**Calculated surface energy and mean nearest-neighbour distance of films that contain silicon**

We look at 9 films that contain silicon. The table gives their surface energy and mean nearest-neighbour distance. The values were calculated in the unnamed code with PBE.

```
crystal            crystal structure    film  surface energy (J/m²)  mean nearest-neighbour distance (Å)
SiGe2Pb3C6(10-10)               P31m  15.6 Å                    0.9                               2.0085
Si5GeC2(010)                      Cm   7.1 Å                    0.9                               1.8927
TiSiC2(11-20)                   P3m1   4.8 Å                    2.1                               1.8917
CoSi2(111)                  fluorite  12.4 Å                    1.5                               2.3033
Zr3VRu3Si2(10-10)              P-62m  11.5 Å                    2.5                               2.5899
Pd2SiGe(010)                  Pmc2_1   6.3 Å                    1.4                               2.4555
PtSi2SnC2(010)                  Imm2   6.5 Å                    1.4                               1.9740
WSiC2(11-20)                  P6_3mc   6.2 Å                    1.9                               1.8923
TiSi(010)                       Pnma   3.6 Å                    1.9                               2.4893
```

Zr3VRu3Si2(10-10) has the largest mean nearest-neighbour distance in the table, 2.5899 Å. The smallest mean nearest-neighbour distance belongs to TiSiC2(11-20), with 1.8917 Å. Sort the crystals by mean nearest-neighbour distance. The surface energy then rises and falls without a clear trend.